The table below lists the Fermi velocity, maximum zone-centre phonon frequency without LO shift and volume per atom of 8 crystals that contain molybdenum. I calculated all values with AM05 in SIESTA.

| crystal | structure | mean Fermi velocity (×10⁵ m/s) | max. phonon at Γ, no LO shift (cm⁻¹) | volume per atom (Å³) |
|---|---|---|---|---|
| TaMoC2 | P4/mmm | 7.086 | 615.2 | 10.543 |
| WMo | Cmmm | 7.868 | 255.5 | 15.544 |
| VMoH | Cm | 5.507 | 1574.7 | 10.272 |
| WMoN2 | P3m1 | 3.722 | 754.6 | 11.577 |
| TiMo | Cmmm | 4.567 | 240.1 | 15.485 |
| WMo2 | CdI2 type | 7.654 | 246.0 | 15.475 |
| WMo | CsCl type | 6.424 | 192.5 | 15.544 |
| AgMo | P4/mmm | 5.939 | 219.6 | 15.746 |

A higher maximum zone-centre phonon frequency without LO shift usually goes with a smaller volume per atom here. The tendency does not hold for WMo (Cmmm) and TiMo. The maximum zone-centre phonon frequency without LO shift of WMo (Cmmm) is 255.5 cm⁻¹ and that of TiMo is 240.1 cm⁻¹, but the volume per atom of WMo (Cmmm), 15.544 Å³, is larger than the 15.485 Å³ of TiMo. Of all the crystals here, VMoH has the highest maximum zone-centre phonon frequency without LO shift (1574.7 cm⁻¹), while WMo (CsCl type) has the lowest (192.5 cm⁻¹).